Minimum optical phonon frequency, Young's modulus and elastic constant C12 of crystals of space group F-43m

For 14 crystals of space group F-43m, the minimum optical phonon frequency, Young's modulus and elastic constant C12 were calculated with LDA, using SIESTA. The results are given in the following table.

```
crystal    min. optical phonon at Γ (cm⁻¹)  Young's modulus (GPa)  C12 (GPa)
TiSiO4                              -43.53                   73.0        111
TiMnIrGe                            210.16                  294.5        185
Mn2FeSb                             203.30                  231.5        192
LiAlPtSn                            124.67                   58.2        107
Li2CuPb                             141.62                   83.9         49
LiAgPtSn                            139.47                   68.5        124
SiSn6O8                             -43.18                   55.0         42
HfMnIrGe                            174.51                  192.6        159
MgGa4CdO8                           128.54                  178.2        158
LiYCu4                              136.15                  110.3         92
Mg4HfSiO8                           153.26                  202.0        121
LiCdPtSn                            120.16                   94.4        103
BaSnSO6                            -170.39                  241.3         80
Mg4SiSnO8                           161.74                  212.9        120
```

The highest minimum optical phonon frequency in the table was found for TiMnIrGe (210.16 cm⁻¹), the lowest for BaSnSO6 (-170.39 cm⁻¹). On the whole, the minimum optical phonon frequency increased with the elastic constant C12, so that crystals with a higher elastic constant C12 mostly had a higher minimum optical phonon frequency. An exception to this tendency was TiSiO4: its elastic constant C12 was higher than that of Li2CuPb (111 GPa against 49 GPa), yet its minimum optical phonon frequency was lower (-43.53 cm⁻¹ against 141.62 cm⁻¹).

The phonon frequencies were listed in the table, with imaginary frequencies given as negative numbers. Any such frequency meant that the structure was not stable as given.